**Computed values: formation energy and band gap of crystals that contain selenium**

This table holds calculated formation energy and band gap for 16 crystals that contain selenium. The method was r2SCAN, run in VASP. The mean atomic mass comes from the formula alone. No calculation is needed for it.

| crystal | mean atomic mass (u) | formation energy (eV/atom) | band gap (eV) |
|---|---|---|---|
| Lu3ZrSe4 (Pm-3m) | 117 | -1.6107 | 0.000 |
| ZnIn2Te3Se (Cm) | 108 | -0.5567 | 1.008 |
| WSnSe4 (Imma) | 103 | -0.3420 | 0.000 |
| ZnCd3Se4 (P2_1) | 90 | -0.7687 | 1.215 |
| Zr4HfSe10 (Immm) | 89 | -1.1971 | 0.000 |
| LuCuSeS (I4_1md) | 87 | -1.3227 | 1.265 |
| Ag2HgSiSe3O (Cm) | 87 | -0.5416 | 0.413 |
| Cd5HgSeS5 (P31m) | 83 | -0.6896 | 1.176 |
| Zn3TeSe2 (P6_3mc) | 80 | -0.7212 | 1.071 |
| HfTi3Se8 (P1) | 79 | -1.1342 | 0.396 |
| TiSn3TeSe3S4 (Cm) | 75 | -0.6079 | 0.000 |
| Cu3Se2 (P4mm) | 70 | -0.1429 | 0.000 |
| Ti3Se4 (C2/m) | 66 | -1.3553 | 0.000 |
| Mg5Hg3SeS7 (P3m1) | 64 | -1.0814 | 0.946 |
| Be4TeSe7 (F-43m) | 60 | -0.3513 | 0.000 |
| Mg5PbSe4S2 (Cm) | 59 | -1.3230 | 1.839 |

Sorting by the band gap does not sort the formation energy in any clear way. The formation energy ranges from -1.6107 eV/atom for Lu3ZrSe4 to -0.1429 eV/atom for Cu3Se2.